**Results for crystals that contain carbon: elastic constant C11, Young's modulus, transverse speed of sound and elastic constant C12**

The elastic constant C11, Young's modulus, transverse speed of sound and elastic constant C12 in this table rest on calculations with SevenNet-l3i5+D3(BJ) in SevenNet and cover 13 crystals that contain carbon.

| crystal | C11 (GPa) | Young's modulus (GPa) | transverse speed of sound (km/s) | C12 (GPa) |
|---|---|---|---|---|
| Mg2SiCO6 (R32) | 175.16 | 118.7 | 3.988 | 42.27 |
| Sr2SiCO6 (R32) | 118.39 | 57.6 | 2.530 | 55.19 |
| KCdCClO3 (P-6m2) | 89.11 | 46.5 | 2.220 | 56.64 |
| KCdHCO3 (P-6m2) | 80.65 | 41.5 | 2.021 | 61.01 |
| HfSiC2 (P3m1) | 240.56 | 114.5 | 2.395 | 110.11 |
| Ti2Si3C5 (R3m) | 284.83 | 132.8 | 3.696 | 111.81 |
| TiSiC2 (P6_3mc) | 271.30 | 145.8 | 3.895 | 114.95 |
| HfSiC2 (R3m) | 278.15 | 136.0 | 2.610 | 117.69 |
| GeCO4 (F-43m) | 179.37 | 63.4 | 2.853 | 153.50 |
| Si4GeC5 (R3m) | 401.25 | 315.4 | 5.729 | 156.16 |
| SiC (P6_3mc) | 399.24 | 314.6 | 6.208 | 156.45 |
| SiC (wurtzite) | 401.40 | 311.1 | 6.155 | 161.76 |
| Si4SnC5 (R3m) | 388.56 | 289.2 | 5.161 | 168.64 |

The Young's modulus and the elastic constant C11 mostly rise together: a higher Young's modulus usually comes with a higher elastic constant C11. TiSiC2 runs against this trend. Its Young's modulus is higher than that of Ti2Si3C5 (145.8 GPa against 132.8 GPa), yet its elastic constant C11 is lower (271.30 GPa against 284.83 GPa). The 5 crystals that contain oxygen have a mean elastic constant C11 of 128.54 GPa, the others a mean of 333.16 GPa.